For 16 crystals that contain nickel, the table gives the Poisson's ratio, transverse speed of sound and longitudinal speed of sound. The values come from calculations with PET-OMat-S, carried out in UPET.

| crystal | Poisson's ratio | transverse speed of sound (km/s) | longitudinal speed of sound (km/s) |
|---|---|---|---|
| NiCuSi (half-Heusler) | 0.4571 | 1.44 | 5.125 |
| Co2NiPtGe8 (C2/m) | 0.3946 | 1.81 | 4.341 |
| CoNiGe4 (R-3m) | 0.3765 | 2.12 | 4.758 |
| Ni3Cu3Sn2 (Pmm2) | 0.3568 | 2.17 | 4.591 |
| NiPdBi2 (P-3m1) | 0.3398 | 1.67 | 3.386 |
| NiWSi4 (C2/m) | 0.3355 | 2.96 | 5.949 |
| Ta3NiSi4 (Pm) | 0.3353 | 2.54 | 5.109 |
| Ni3PdGe4 (Pm) | 0.3335 | 2.42 | 4.845 |
| LaZnCo2Ni2 (Ama2) | 0.3254 | 2.38 | 4.680 |
| CoNi2IrSi4 (Pm) | 0.3237 | 3.00 | 5.871 |
| TaCo2Ni (Pmm2) | 0.3207 | 2.54 | 4.939 |
| MnNi6Pd (P4/mmm) | 0.3000 | 2.99 | 5.598 |
| MnNi2Cu2 (I4/mmm) | 0.2946 | 2.66 | 4.933 |
| Na4NiPdAs4 (C2/m) | 0.2855 | 1.84 | 3.364 |
| Co3Ni2 (C2/m) | 0.2673 | 3.25 | 5.772 |
| Fe2Ni3Pt3 (P4mm) | 0.2314 | 2.55 | 4.308 |

The transverse speed of sound mostly falls as the Poisson's ratio rises. One exception is NiWSi4. Its Poisson's ratio of 0.3355 exceeds the 0.2855 of Na4NiPdAs4, but its transverse speed of sound (2.96 km/s) is higher than that of Na4NiPdAs4 (1.84 km/s). NiPdBi2 and Ni3PdGe4 have nearly the same Poisson's ratio, 0.3398 and 0.3335. Their transverse speeds of sound differ clearly, at 1.67 km/s and 2.42 km/s. Of the crystals in the table, 3 contain copper. Their Poisson's ratio averages 0.3695, against 0.3207 for the others.

Such calculations cannot establish that all of these crystals can be made. Some of them have only been described on paper.